Listed are 8 crystals that contain manganese. For each, maximum atomic spin moment and minimum direct gap were calculated with PBE+U, using VASP 6.6.1.

| crystal | max. spin moment of an atom (μB) | minimum direct gap (eV) |
|---|---|---|
| MnSnO3 (R-3) | 4.640 | 1.265 |
| NaMn2InTe4 (I-42m) | 4.547 | 1.700 |
| NaMn2InSe4 (I-42m) | 4.541 | 1.751 |
| MnGeO3 (R-3) | 4.629 | 2.036 |
| NaMn2InS4 (I-42m) | 4.522 | 2.288 |
| TiMnO3 (R-3) | 4.612 | 2.823 |
| ZrMnO3 (R3c) | 4.638 | 3.680 |
| ZrMnO3 (R-3) | 4.634 | 3.697 |

The largest value of minimum direct gap belongs to ZrMnO3 (R-3) (3.697 eV), the smallest to MnSnO3 (1.265 eV). Maximum atomic spin moment and minimum direct gap show no clear relation in this table. The series NaMn2InS4 2.288 eV, NaMn2InSe4 1.751 eV, NaMn2InTe4 1.700 eV differs in a single element, taken from successive rows of one group. Minimum direct gap decreases throughout. With maximum atomic spin moment values of 4.640 μB and 4.638 μB, MnSnO3 and ZrMnO3 (R3c) are close in maximum atomic spin moment. Their minimum direct gap differs clearly: 1.265 eV against 3.680 eV. For the 3 entries that contain indium, the mean minimum direct gap is 1.913 eV. It is 2.700 eV for all other entries.